Below are 11 crystals of space group P3m1. For each one, UPET 0.3.1 calculations at the PET-OMat-S level give the estimated Vickers hardness and elastic constant C44 shown.

```
crystal      estimated Vickers hardness (GPa)  C44 (GPa)
In6SbAs5                                 3.54         21
Ga2InSbAs2                               3.81         26
AlGaSbAs                                 4.81         26
Al2SbAs                                  4.83         27
Ga4In2As3P3                              5.11         29
Al2Ga6AsP7                               7.04         39
Si12SnC3                                 8.52         52
Al4GaIn7N12                             10.60         59
GaBP2                                   11.21         70
Al4PN3                                  12.04         75
B4PN3                                   15.74        218
```

Sort the table by estimated Vickers hardness, and the elastic constant C44 mostly increases along with it. Split the table into the 3 crystals that contain nitrogen and the rest. The mean elastic constant C44 is 117 GPa in the first group and 36 GPa in the second. Of all entries, B4PN3 shows the highest elastic constant C44 (218 GPa) and In6SbAs5 the lowest (21 GPa). Calculations like these leave open whether every crystal in the list can be made, and some of them exist only on paper.